In this section we compare 8 point defects in crystals that contain scandium. With MACE-MPA-0 in MACE, we calculate their defect formation energy and outward shift of the neighbours, which the table lists.

| crystal | crystal structure | defect | defect formation energy (eV) | mean outward shift of neighbours (Å) |
|---|---|---|---|---|
| ScInCu2O4 | P-3m1 | In vacancy, cell of 31 atoms | 5.20 | 0.172 |
| Sc3AlN4 | R-3m | Al vacancy, cell of 31 atoms | 6.97 | 0.138 |
| ScNbGe2O8 | I-4 | Nb-on-Ge antisite (site 1 of 2), cell of 24 atoms | −3.01 | 0.110 |
| Sc5InN6 | Cmmm | N vacancy (site 1 of 4), cell of 23 atoms | 1.90 | 0.035 |
| ScInPt | P-62m | In-on-Sc antisite, cell of 27 atoms | 1.61 | 0.024 |
| Sc8Se | P-62m | Sc vacancy (13-fold site), cell of 26 atoms | 1.42 | 0.000 |
| ScCd3 | P6_3/mmc | Cd vacancy, cell of 23 atoms | 1.22 | −0.040 |
| ScBiSO2 | P-6m2 | Sc-on-Bi antisite, cell of 30 atoms | −5.23 | −0.130 |

The In vacancy in ScInCu2O4 has the largest outward shift of the neighbours in the table (0.172 Å), and the Sc-on-Bi antisite in ScBiSO2 has the smallest outward shift of the neighbours (−0.130 Å). Most crystals follow one pattern here: the larger the outward shift of the neighbours, the higher the defect formation energy. The Nb-on-Ge antisite in ScNbGe2O8 does not follow this trend. Its outward shift of the neighbours is larger than that of the In-on-Sc antisite in ScInPt (0.110 Å against 0.024 Å), but its defect formation energy is lower (−3.01 eV against 1.61 eV).

These energies describe neutral defects, with atoms exchanged with the pure elements.